The table reports band gap and effective hole mass for 10 crystals that contain silicon. These values were not measured but calculated, with vdW-DF-cx in SIESTA. The crystal structures had previously been relaxed with PBE.

```
crystal	structure	band gap (eV)	hole mass (mₑ)
Zr3Si3N8	R-3m	1.0	0.62
SiSn3C4	Amm2	0.9	0.28
Si4Ge5Sn	Imm2	0.3	0.10
Si2GeN4	Pm	3.4	1.19
ZnSiN2	R3m	0.7	0.56
Si5GeN8	Pm	3.9	1.06
Mg2TiSiO6	Cm	2.0	3.52
SiGe2SnO8	Cmm2	1.2	1.43
ZrSi3O8	P2/m	1.2	1.78
CaGa2Si2O8	P-3c1	3.8	2.73
```

The band gap is largest for Si5GeN8 (3.9 eV) and smallest for Si4Ge5Sn (0.3 eV). In most cases, the band gap is larger where the effective hole mass is larger.

The tendency does not hold for Mg2TiSiO6 and Si5GeN8. With an effective hole mass of 3.52 mₑ, Mg2TiSiO6 exceeds Si5GeN8 (1.06 mₑ), but its band gap, 2.0 eV, is smaller than that of Si5GeN8, 3.9 eV. A further exception is given by ZrSi3O8 and Si2GeN4: ZrSi3O8 has the larger effective hole mass (1.78 mₑ against 1.19 mₑ), yet its band gap of 1.2 eV is smaller than that of Si2GeN4 (3.4 eV). Averaged over the 3 crystals that contain tin, the band gap is 0.8 eV. For the other crystals, the average is 2.3 eV.